Table of density and Young's modulus for crystals that contain indium

The values below are calculated, not measured. They give the density and Young's modulus of 11 crystals that contain indium, from PET-OMat-S runs in UPET.

| crystal | structure | density (g/cm³) | Young's modulus (GPa) |
|---|---|---|---|
| Ga2InAsP2 | Cc | 4.6 | 96.35 |
| ScAl2GaInN5 | Cm | 4.7 | 197.94 |
| KIn2SbC | P4mm | 4.7 | 25.61 |
| Al2Ga3In3As8 | P3m1 | 4.8 | 78.53 |
| Ga4InAs5 | R3m | 5.1 | 82.80 |
| NaInTe2 | R-3m | 5.2 | 38.12 |
| Ga4In4SbAs7 | Amm2 | 5.2 | 71.10 |
| Y2Sc3In3N8 | Pm | 6.2 | 257.67 |
| InFe2Co4Ge | P4/nmm | 8.8 | 164.05 |
| In4NiCu7 | P-3m1 | 8.9 | 53.13 |
| InCo | CsCl type | 9.5 | 120.93 |

We see no clear link between the density and the Young's modulus in these data. Of the crystals here, 5 contain gallium. For them the mean density is 4.9 g/cm³, against 7.2 g/cm³ for the others.